Table of crystals of space group P4/mmm with their densities of states near the Fermi level

For 9 crystals of space group P4/mmm, the table gives densities of states near the Fermi level. Everything in it was computed with LAK in VASP. The crystal structures were relaxed beforehand with a different method, LDA. The mean atomic mass isn't a calculated result. It follows directly from the formula.

| crystal | mean atomic mass (u) | DOS within 0.2 eV of the Fermi level (states/eV per atom) |
|---|---|---|
| ZnCo6GeC2 | 51.56 | 0.568 |
| TiAlCN | 25.22 | 0.045 |
| NbCo6Mo | 67.81 | 0.779 |
| Sr2TiNbO6 | 41.20 | 0.188 |
| TaNbCo6 | 78.43 | 0.577 |
| Mn6ZnGeC2 | 49.17 | 0.578 |
| Sr2NbSnO6 | 48.29 | 0.334 |
| Fe2CoNi | 57.33 | 0.885 |
| Sr2NbPbO6 | 57.13 | 0.085 |

There is a general tendency for the density of states near the Fermi level to be higher where the mean atomic mass is higher, with some exceptions. One exception is TaNbCo6 compared with Fe2CoNi: the mean atomic mass of TaNbCo6 is higher (78.43 u against 57.33 u), but its density of states near the Fermi level is lower, at 0.577 states/eV per atom against 0.885 states/eV per atom. Sr2NbPbO6 also goes against the trend when compared with Mn6ZnGeC2. Its mean atomic mass is higher at 57.13 u against 49.17 u, while its density of states near the Fermi level is lower at 0.085 states/eV per atom against 0.578 states/eV per atom. Averaged over the 4 crystals that contain cobalt, the density of states near the Fermi level is 0.702 states/eV per atom, compared with 0.246 states/eV per atom for the others. Compare Fe2CoNi (mean atomic mass 57.33 u, density of states near the Fermi level 0.885 states/eV per atom) with Sr2NbPbO6 (mean atomic mass 57.13 u, density of states near the Fermi level 0.085 states/eV per atom): close in the first, clearly apart in the second. Of all the crystals listed, Fe2CoNi has the highest density of states near the Fermi level and TiAlCN the lowest density of states near the Fermi level: 0.885 states/eV per atom and 0.045 states/eV per atom, respectively.